Computed density, band gap and lattice parameter c of crystals with the wurtzite structure

For 10 crystals with the wurtzite structure, the density, band gap and lattice parameter c were computed with r2SCAN in the unnamed code. The table shows them.

| crystal | density (g/cm³) | band gap (eV) | c (Å) |
|---|---|---|---|
| InS | 4.4 | 0.00 | 8.218 |
| WP | 10.9 | 0.00 | 8.082 |
| AlSb | 4.2 | 1.40 | 7.177 |
| GeSn | 5.5 | 0.00 | 7.120 |
| AlAs | 3.7 | 2.13 | 6.589 |
| AlP | 2.3 | 2.30 | 6.353 |
| BSb | 6.1 | 0.97 | 6.101 |
| TaN | 12.5 | 0.00 | 6.088 |
| WC | 13.0 | 0.00 | 5.957 |
| AlN | 3.3 | 4.88 | 4.978 |

The band gap decreases step by step along AlN 4.88 eV, AlP 2.30 eV, AlAs 2.13 eV, AlSb 1.40 eV, where only one element moves down a group. Crystals with a larger band gap mostly have a lower density, though not without exceptions. BSb and InS go against this. The band gap of BSb is larger (0.97 eV against 0.00 eV), but its density is higher (6.1 g/cm³ against 4.4 g/cm³). The 4 crystals that contain aluminium have a mean band gap of 2.68 eV. For the others the mean is 0.16 eV.